## Table of mean nearest-neighbour distance, minimum optical phonon frequency and maximum zone-centre phonon frequency without LO shift for crystals of three elements

The following 8 crystals of three elements are shown with mean nearest-neighbour distance, minimum optical phonon frequency and maximum zone-centre phonon frequency without LO shift. The calculations used PBEsol and were run in GPAW 26.7.0.

| crystal | mean nearest-neighbour distance (Å) | min. optical phonon at Γ (cm⁻¹) | max. phonon at Γ, no LO shift (cm⁻¹) |
|---|---|---|---|
| RbLuO2 (R-3m) | 2.322 | −83 | 514.13 |
| GeSnTe2 (R-3m) | 3.007 | −44 | 142.88 |
| NaBS2 (P2_1/c) | 2.045 | 15 | 945.11 |
| NbAg3S4 (P-43m) | 2.397 | 51 | 386.74 |
| MgZnSe2 (P-4m2) | 2.482 | 69 | 304.34 |
| Al2AsP (Pmn2_1) | 2.392 | 86 | 426.83 |
| InNiSn (half-Heusler) | 2.654 | 143 | 182.22 |
| HfNiPb (half-Heusler) | 2.651 | 143 | 218.28 |

GeSnTe2 has the largest mean nearest-neighbour distance in the table, 3.007 Å. NaBS2 has the smallest mean nearest-neighbour distance, 2.045 Å. Ranking the crystals by mean nearest-neighbour distance gives the list by maximum zone-centre phonon frequency without LO shift in reverse.

Read negative values in the phonon table as imaginary frequencies. Any imaginary frequency marks the structure as unstable in this form.